The table lists the band gap, electron affinity and ionisation energy of 16 films with (110) faces, calculated at the PBE level with VASP. The crystal structures entering these calculations had been optimized with PBEsol.

```
crystal           crystal structure                    film  band gap (eV)  electron affinity (eV)  ionisation energy (eV)
Li3Al3H2F10(110)                  –   9 Å, H at the surface          5.714                   1.882                   7.595
SrF2(110)                         –  8 Å, Sr at the surface          5.576                   0.983                   6.558
HfSiO4(110)                I4_1/amd                   7.0 Å          4.313                   3.526                   7.840
ZrO2(110)                  I4_1/amd                   5.7 Å          3.945                   2.720                   6.664
AlN(110)                zinc blende                   6.2 Å          2.468                   3.270                   5.737
MgV2O6(110)                    C2/m                  13.0 Å          2.226                   5.231                   7.457
CdTe(110)               zinc blende                  13.8 Å          1.296                   3.918                   5.214
InAgS2(110)                   I-42d                   8.2 Å          1.272                   4.542                   5.813
Rb2Se3(110)                  Cmc2_1                  18.7 Å          0.850                   3.074                   3.923
SiGe(110)               zinc blende        21.5 Å, H-capped          0.761                   3.656                   4.417
Sc3In2N5(110)                  C2/m                   9.1 Å          0.738                   3.233                   3.970
Sb4Te3Se3(110)                  P-1                   7.0 Å          0.682                   4.184                   4.866
InAs(110)               zinc blende                  12.9 Å          0.602                   4.231                   4.833
Cu4SeO(110)                   P-43m                  13.2 Å          0.398                   4.675                   5.073
GaInTl2Se4(110)                P2/m                  17.0 Å          0.268                   4.356                   4.624
BAs(110)                zinc blende                  21.9 Å          0.246                   4.786                   5.031
```

- In general, the band gap is larger where the ionisation energy is higher, although the relation is not strict.
- A counterexample is given by BAs(110) and Rb2Se3(110). With an ionisation energy of 5.031 eV, BAs(110) exceeds Rb2Se3(110) (3.923 eV) in this respect, but its band gap, 0.246 eV, is smaller than the 0.850 eV found for Rb2Se3(110).
- Likewise, Cu4SeO(110) does not follow the trend when compared with SiGe(110): its ionisation energy is higher (5.073 eV against 4.417 eV), whereas its band gap, at 0.398 eV, is smaller than the 0.761 eV of SiGe(110).